The following table collects net spin moment per atom and band gap for 10 crystals that contain nickel. These are calculated values, obtained with LDA (VWN) using FLEUR. Before these calculations, the structures had been relaxed with another method, rev-vdW-DF2. The mean atomic mass in the table is not a result of the calculations. It follows directly from the formula.

| crystal | structure | net moment per atom (μB) | mean atomic mass (u) | band gap (eV) |
|---|---|---|---|---|
| NiCl2 | fluorite | 0.67 | 43.2 | 0.0 |
| NiBr2 | CdI2 type | 0.67 | 72.8 | 0.2 |
| Ga2NiS4 | C2/m | 0.00 | 46.6 | 0.0 |
| NiO | rock salt | 0.00 | 37.3 | 0.0 |
| NiBr2 | R-3m | 0.66 | 72.8 | 0.2 |
| NiI2 | R-3m | 0.62 | 104.2 | 0.0 |
| NiSnBr6 | R3 | 0.25 | 82.1 | 0.8 |
| Li2Ni3F8 | R-3m | 0.46 | 26.3 | 1.0 |
| NiCl2 | R-3m | 0.67 | 43.2 | 0.6 |
| NiSnI6 | R3 | 0.25 | 117.4 | 0.3 |

A clear trend appears in NiCl2 (R-3m) 0.67 μB, NiBr2 (R-3m) 0.66 μB, NiI2 0.62 μB, where only one element changes down a group: the net spin moment per atom decreases from each crystal to the next. For these crystals the net spin moment per atom does not follow the band gap in any clear way.